Computed distance to the site's neighbours and change in volume per atom for a set of point defects in crystals that contain zinc

In what follows, 7 point defects in crystals that contain zinc are compared by their distance to the site's neighbours and change in volume per atom, all calculated with PET-OMat-S in UPET.

| crystal | crystal structure | defect | mean distance to neighbours (Å) | change in volume (%) |
|---|---|---|---|---|
| ZnCN2 | I-42d | Se-doped, cell of 32 atoms | 1.779 | 5.20 |
| MgZn7Se2S6 | P3m1 | 5.56% Sb | 2.563 | 1.88 |
| MgZnGeSnO6 | R3 | In-doped, cell of 40 atoms | 2.117 | 1.24 |
| Mg2Zn4Se3S3 | P3m1 | Cu-doped, cell of 36 atoms | 2.396 | -0.15 |
| MgZnSn2O6 | R3 | Sb-doped, cell of 40 atoms | 2.039 | -0.19 |
| MgZn2O3 | Cm | Li-doped, cell of 36 atoms | 2.002 | -0.70 |
| CdZnS2 | P3m1 | 25% Au | 2.466 | -1.63 |

The distance to the site's neighbours ranges from 1.779 Å for Se-doped ZnCN2 to 2.563 Å for MgZn7Se2S6 with 5.56% Sb. Here the change in volume per atom and the distance to the site's neighbours appear to vary independently of each other. For the 3 crystals that contain sulfur, the distance to the site's neighbours averages 2.475 Å, whereas the other crystals average 1.984 Å.